Point defects in crystals that contain indium: substitution energy and distance to the site's neighbours

I calculated the substitution energy and distance to the site's neighbours of 6 point defects in crystals that contain indium with PBE in VASP 6.6.1, and the table below lists the results.

| crystal | crystal structure | defect | substitution energy (eV) | mean distance to neighbours (Å) |
|---|---|---|---|---|
| In2TeC | R3m | P-doped, cell of 28 atoms | -2.640 | 2.67 |
| In2BAs2P | I-4m2 | Ge-doped, cell of 30 atoms | -1.617 | 2.69 |
| AlIn | R-3m | Ga-doped, cell of 32 atoms | -0.218 | 3.07 |
| InSbTe3 | – | As-doped, sheet, cell of 20 atoms | 0.875 | 3.02 |
| InBr | Cmcm | Te-doped, cell of 24 atoms | 1.660 | 3.16 |
| GaInN2 | P3m1 | Hg-doped, cell of 36 atoms | 3.346 | 2.26 |

In this set the distance to the site's neighbours is smallest for Hg-doped GaInN2 (2.26 Å) and largest for Te-doped InBr (3.16 Å). As far as I can tell, the distance to the site's neighbours and the substitution energy vary independently in this table. I treat the defects as neutral and give their energies for atoms exchanged with the pure elements.